Below are the outward shift of the neighbours and maximum shift of a host atom of 9 point defects in crystals that contain gallium. All values come from PET-MAD-S 1.6+D3(BJ) calculations run in UPET.

| crystal | crystal structure | defect | mean outward shift of neighbours (Å) | max. shift of a host atom (Å) |
|---|---|---|---|---|
| AlGa7As6P2 | R3 | As vacancy (next to 1 Al and 3 Ga), cell of 31 atoms | 0.008 | 1.056 |
| Al3Ga2P5 | Imm2 | P-on-Ga antisite, cell of 30 atoms | -0.081 | 0.086 |
| GaAlSb2 | R3m | Ga vacancy, cell of 27 atoms | -0.296 | 0.305 |
| GaIn3Se4 | P3m1 | In vacancy (site 1 of 3), cell of 31 atoms | -0.794 | 1.347 |
| YSc2GaN4 | R3m | Y-on-Ga antisite, cell of 32 atoms | 0.101 | 0.116 |
| Ga8Te2Se5S | Pm | Se vacancy (site 2 of 5), cell of 31 atoms | -0.140 | 0.432 |
| Ga2TeSe | P3m1 | Ga vacancy (site 4 of 8), cell of 47 atoms | -0.329 | 1.414 |
| Sc3AlGa2N6 | C2/m | Ga vacancy, cell of 35 atoms | 0.121 | 0.137 |
| Ga3AlN4 | C2/m | Al vacancy, cell of 31 atoms | 0.183 | 0.194 |

At 1.414 Å, the maximum shift of a host atom of the Ga vacancy in Ga2TeSe is the largest in the set. The maximum shift of a host atom of the P-on-Ga antisite in Al3Ga2P5, 0.086 Å, is the smallest. The outward shift of the neighbours mostly decreases as the maximum shift of a host atom increases, with some exceptions. The Al vacancy in Ga3AlN4 is an exception to this: its maximum shift of a host atom is larger than that of the P-on-Ga antisite in Al3Ga2P5 (0.194 Å against 0.086 Å), yet its outward shift of the neighbours is larger (0.183 Å against -0.081 Å). Splitting the table, the 3 crystals that contain selenium give a mean maximum shift of a host atom of 1.064 Å and the others a mean of 0.316 Å.